We calculated formation energy and mean nearest-neighbour distance for 17 crystals that contain niobium with PBEsol, using VASP 6.6.1, and put the results in the table below.

| crystal | structure | formation energy (eV/atom) | mean nearest-neighbour distance (Å) |
|---|---|---|---|
| TiNbAl3PtRu4 | Amm2 | −0.692 | 2.55 |
| HfNb2N3 | P-3m1 | −1.477 | 2.20 |
| TiTaNb2Al8 | Cm | −0.342 | 2.70 |
| Nb7MoN8 | Pmmm | −1.091 | 2.18 |
| ZrHfNb4N6 | C2/m | −1.486 | 2.18 |
| Hf5NbC2N4 | P-3m1 | −1.623 | 2.24 |
| NbVGa2Pb4O12 | I4/mmm | −1.856 | 2.07 |
| TaNbSe5 | Pm | −0.375 | 2.49 |
| Hf3NbO8 | Amm2 | −3.330 | 2.05 |
| Ta3NbC4 | Pm-3m | −0.665 | 2.22 |
| Ti2Nb2CN3 | Pmmm | −1.416 | 2.15 |
| NbCrN2 | P4/mmm | −0.883 | 2.11 |
| NbVN2 | Pmm2 | −1.324 | 2.11 |
| Nb3V3CoRh | R3 | −0.179 | 2.48 |
| TiNbV2O8 | Immm | −2.694 | 1.95 |
| Nb2Co9Mo | R3m | −0.188 | 2.45 |
| Na3Ta2NbB2O12 | Amm2 | −2.601 | 1.82 |

The range of formation energy runs from −3.330 eV/atom for Hf3NbO8 up to −0.179 eV/atom for Nb3V3CoRh. In most cases, a crystal with a larger mean nearest-neighbour distance also has a higher formation energy.

Hf5NbC2N4 and NbCrN2 don't follow the trend. The mean nearest-neighbour distance of Hf5NbC2N4 is 2.24 Å, that of NbCrN2 2.11 Å, yet Hf5NbC2N4 has the lower formation energy: −1.623 eV/atom against −0.883 eV/atom. The mean nearest-neighbour distance of NbVGa2Pb4O12 is 2.07 Å, that of Hf3NbO8 is 2.05 Å, so hardly any difference. Their formation energy, though, is −1.856 eV/atom versus −3.330 eV/atom.